## Elastic constant C33, bulk modulus and Poisson's ratio for a set of crystals of three elements

Calculated with PET-OMat-S in UPET, the elastic constant C33, bulk modulus and Poisson's ratio of 11 crystals of three elements are summarized in the following table.

| crystal | C33 (GPa) | bulk modulus (GPa) | Poisson's ratio |
|---|---|---|---|
| Hf2Nb3N5 (P-6m2) | 675.4 | 283.3 | 0.24 |
| Ta2VN3 (P-6) | 583.5 | 281.6 | 0.27 |
| HfNbN2 (P-3m1) | 525.0 | 287.1 | 0.27 |
| CoNiB2 (I-4m2) | 504.1 | 274.1 | 0.31 |
| TaNbRh6 (P4/mmm) | 378.6 | 246.3 | 0.26 |
| TiTaCo6 (P-6m2) | 356.6 | 207.3 | 0.31 |
| ThRu3Si2 (P6/mmm) | 329.4 | 194.1 | 0.28 |
| Al4GaCo5 (P4/mmm) | 247.6 | 174.9 | 0.28 |
| PdPtTe2 (P-3m1) | 130.8 | 97.0 | 0.41 |
| CdSnS2 (R-3m) | 82.5 | 60.7 | 0.34 |
| HgSn2Se3 (P-3m1) | 49.7 | 35.6 | 0.42 |

The bulk modulus ranges from 35.6 GPa for HgSn2Se3 to 287.1 GPa for HfNbN2. A higher bulk modulus is, for most entries, accompanied by a higher elastic constant C33. For HfNbN2 and Hf2Nb3N5, the trend does not hold: the bulk modulus is 287.1 GPa for HfNbN2 and 283.3 GPa for Hf2Nb3N5, whereas the elastic constant C33 is 525.0 GPa and 675.4 GPa, respectively, so the elastic constant C33 of HfNbN2 is lower. For the 3 entries that contain nitrogen, the mean bulk modulus is 284.0 GPa, against 161.2 GPa for the others.